Calculated distance to the site's neighbours, density of states near the Fermi level and change in volume per atom of point defects in crystals that contain tin

The table lists the distance to the site's neighbours, density of states near the Fermi level and change in volume per atom of 9 point defects in crystals that contain tin, calculated with LDA in VASP 6.6.1.

| crystal | crystal structure | defect | mean distance to neighbours (Å) | DOS within 0.4 eV of the Fermi level (states/eV per atom) | change in volume (%) |
|---|---|---|---|---|---|
| Ca3Rh4Sn13 | Pm-3n | Al-doped, cell of 40 atoms | 3.255 | 0.38 | -0.4 |
| Zr3Ag3Sn2 | P4mm | 12.5% Al | 2.935 | 0.49 | -0.9 |
| PtSn2 | fluorite | Au-doped, cell of 24 atoms | 2.838 | 0.38 | 1.3 |
| AuSn | NiAs type | 25% Pd | 2.731 | 0.34 | -3.9 |
| Mg2SnPCl3 | P4/mmm | Si-doped, cell of 28 atoms | 2.677 | 0.10 | 0.6 |
| SiGe3Sn2 | P3m1 | Sb-doped, cell of 24 atoms | 2.651 | 0.16 | 0.7 |
| Si5Sn3 | R3m | As-doped, +1.6% biaxial strain in the (0001) plane, cell of 32 atoms | 2.545 | 0.11 | -0.2 |
| Ge5Sn | P3m1 | Ga-doped, cell of 24 atoms | 2.413 | 0.11 | -2.3 |
| Ge3Sn | Pmn2_1 | 16.7% B | 2.109 | 0.21 | -12.6 |

The density of states near the Fermi level is highest for Zr3Ag3Sn2 with 12.5% Al (0.49 states/eV per atom) and lowest for Si-doped Mg2SnPCl3 (0.10 states/eV per atom). A higher density of states near the Fermi level usually goes together with a larger distance to the site's neighbours in this table.

Ge3Sn with 16.7% B has a higher density of states near the Fermi level than Si-doped Mg2SnPCl3 (0.21 states/eV per atom against 0.10 states/eV per atom), but its distance to the site's neighbours is smaller (2.109 Å against 2.677 Å). The 3 crystals that contain germanium have a mean density of states near the Fermi level of 0.16 states/eV per atom. For the others, the mean is 0.30 states/eV per atom.